**Point defects in crystals that contain indium: distance to the site's neighbours, change in volume per atom and maximum atomic spin moment**

The table holds calculated distance to the site's neighbours, change in volume per atom and maximum atomic spin moment of 6 point defects in crystals that contain indium. Method: PBEsol. Program: Quantum ESPRESSO 7.5.

| crystal | crystal structure | defect | mean distance to neighbours (Å) | change in volume (%) | max. spin moment of an atom (μB) |
|---|---|---|---|---|---|
| Sr2In2O5 | Ima2 | 10% P | 2.5728 | 9.9 | 0.364 |
| InAlN2 | R3m | Pb-doped, cell of 28 atoms | 2.3138 | 4.0 | 0.152 |
| MgGaInO4 | R3m | 6.25% N | 2.1608 | 0.8 | 0.496 |
| ScGa2InO6 | R3 | 12.5% Zn | 2.0880 | 0.5 | 0.113 |
| InF3 | R-3c | Mg-doped, −1.5% biaxial strain in the (0001) plane, cell of 32 atoms | 1.9870 | -0.4 | 0.138 |
| InN | zinc blende | Fe-doped, cell of 32 atoms | 1.9677 | -1.8 | 3.366 |

Sr2In2O5 with 10% P has the largest change in volume per atom in the table, 9.9 %. The smallest change in volume per atom belongs to Fe-doped InN, with -1.8 %. The order by distance to the site's neighbours and the order by change in volume per atom are identical.